Table of change in volume per atom, distance to the site's neighbours and maximum gap near the Fermi level: point defects in crystals that contain cadmium

The table lists the change in volume per atom, distance to the site's neighbours and maximum gap near the Fermi level of 13 point defects in crystals that contain cadmium, calculated with PBE in VASP 6.6.1.

| crystal | crystal structure | defect | change in volume (%) | mean distance to neighbours (Å) | max. gap near the Fermi level (eV) |
|---|---|---|---|---|---|
| Be2Cd3S5 | R3m | Se-doped, cell of 30 atoms | 1.0 | 2.61 | 1.418 |
| ZnCdTe2 | P3m1 | Tl-doped, cell of 36 atoms | 1.5 | 3.00 | 0.268 |
| MgCdTe2 | P3m1 | Cl-doped, cell of 36 atoms | 0.2 | 2.87 | 1.124 |
| ZnCd2SeS2 | Imm2 | 10% In | 1.3 | 2.57 | 0.735 |
| Cd4SeS3 | Amm2 | As-doped, cell of 32 atoms | 0.0 | 2.62 | 0.352 |
| CdPbF4 | R-3m | 14.3% Ga | 1.5 | 2.36 | 3.360 |
| MgCdSe2 | P3m1 | Zn-doped, cell of 36 atoms | -1.3 | 2.50 | 1.323 |
| CaCd2P2 | P-3m1 | Se-doped, cell of 30 atoms | 1.8 | 2.98 | 0.748 |
| Ba3Ta2CdO9 | P-3m1 | Nb-doped, cell of 30 atoms | 0.0 | 2.02 | 3.233 |
| MgIn4CdS8 | F-43m | 12.5% Zn | -1.6 | 2.56 | 1.291 |
| ZnAl4CdO8 | F-43m | Ga-doped, cell of 56 atoms | -0.8 | 1.89 | 3.074 |
| CdHgTeS | P2 | Sb-doped, cell of 24 atoms | -0.8 | 2.87 | 0.365 |
| Zn3CdSe4 | P-43m | Mg-doped, cell of 32 atoms | -0.7 | 2.57 | 1.027 |

Broadly, maximum gap near the Fermi level and distance to the site's neighbours run opposite, so a larger maximum gap near the Fermi level usually means a smaller distance to the site's neighbours. Cl-doped MgCdTe2 goes against this: its maximum gap near the Fermi level is larger than that of ZnCd2SeS2 with 10% In (1.124 eV against 0.735 eV), yet its distance to the site's neighbours is larger (2.87 Å against 2.57 Å).

Se-doped CaCd2P2 is another exception: its maximum gap near the Fermi level is larger than that of As-doped Cd4SeS3 (0.748 eV against 0.352 eV), yet its distance to the site's neighbours of 2.98 Å is larger than the 2.62 Å of As-doped Cd4SeS3. Tl-doped ZnCdTe2 has the largest distance to the site's neighbours in the table, 3.00 Å, and Ga-doped ZnAl4CdO8 the smallest, 1.89 Å.